We calculated the band gap and density of 7 crystals that contain sulfur with HSE03 in the unnamed code. The results are collected in the table below.

```
crystal      structure  band gap (eV)  density (g/cm³)
ZnCu2SnSe3S         Cm           0.61            5.316
CdCu2SnSe3S         Cm           0.63            5.416
CaCu2SnSe3S         Cm           1.41            4.565
CuAg2C3S3N3         Cm           3.04            2.913
Cu2AgC3S3N3         Cm           3.08            2.883
AgCSN              R3m           3.16            2.912
CuCSN              R3m           3.31            2.812
```

The table shows a tendency for the density to decrease as the band gap increases. Some crystals do not fit this tendency. CdCu2SnSe3S and ZnCu2SnSe3S do not follow this tendency. CdCu2SnSe3S has the larger band gap (0.63 eV against 0.61 eV), but its density is higher (5.416 g/cm³ against 5.316 g/cm³).

Averaged over the 3 crystals that contain selenium, the density is 5.099 g/cm³. Averaged over the rest, it is 2.880 g/cm³. Among these crystals, the density ranges from 2.812 g/cm³ for CuCSN to 5.416 g/cm³ for CdCu2SnSe3S.